### Mean nearest-neighbour distance, maximum zone-centre phonon frequency without LO shift and lattice parameter b in a set of crystals of space group P2/m that contain iodine

The following table gives the mean nearest-neighbour distance, maximum zone-centre phonon frequency without LO shift and lattice parameter b for 7 crystals of space group P2/m that contain iodine. The values are results of PET-OMat-S+D3(BJ) calculations run in UPET.

| crystal | mean nearest-neighbour distance (Å) | max. phonon at Γ, no LO shift (cm⁻¹) | b (Å) |
|---|---|---|---|
| SnPbI4 | 3.1984 | 127.45 | 4.514 |
| MgPb3I8 | 3.1026 | 215.56 | 4.400 |
| CaCdI4 | 3.0402 | 202.38 | 4.329 |
| ScAgI4 | 2.8990 | 232.24 | 4.144 |
| MgInSe2I | 2.6820 | 302.78 | 3.954 |
| MgScSe2I | 2.6582 | 291.04 | 3.865 |
| MgGaSe2I | 2.6246 | 294.37 | 3.762 |

The crystals SnPbI4 and MgGaSe2I mark the two ends of the range in mean nearest-neighbour distance, with 3.1984 Å and 2.6246 Å, respectively. In this table the order of the crystals by lattice parameter b is identical to their order by mean nearest-neighbour distance.